**Computed band gaps for crystals that contain oxygen**

The table below lists the band gaps of 8 crystals that contain oxygen, as calculated with PBE0@PBE in GPAW 26.7.0. The geometries were taken from an earlier relaxation with PBEsol. The mean atomic mass listed in the table is obtained from the formula and not from the calculations.

| crystal | mean atomic mass (u) | band gap (eV) |
|---|---|---|
| ZrSO (P-4m2) | 46.4 | 3.6 |
| BaZrO3 (cubic perovskite) | 55.3 | 5.8 |
| BaPbO3 (I4/mcm) | 78.5 | 0.9 |
| Li2PbSb2O7 (I4/mmm) | 48.0 | 2.4 |
| Ca4Al6O13 (I-43m) | 23.1 | 6.4 |
| ZrO2 (Pbca) | 41.1 | 6.3 |
| CO2 (P4_32_12) | 14.7 | 9.8 |
| Zr2GeSnO8 (I-42m) | 41.8 | 5.0 |

Of the crystals in the table, CO2 has the largest band gap, at 9.8 eV, and BaPbO3 has the smallest, at 0.9 eV. In general, crystals with a larger band gap have a lower mean atomic mass, although the relation is not strict. The tendency is not followed by BaZrO3 and ZrSO. Here BaZrO3 has the larger band gap, 5.8 eV compared with 3.6 eV, while its mean atomic mass of 55.3 u is higher than the value of 46.4 u for ZrSO.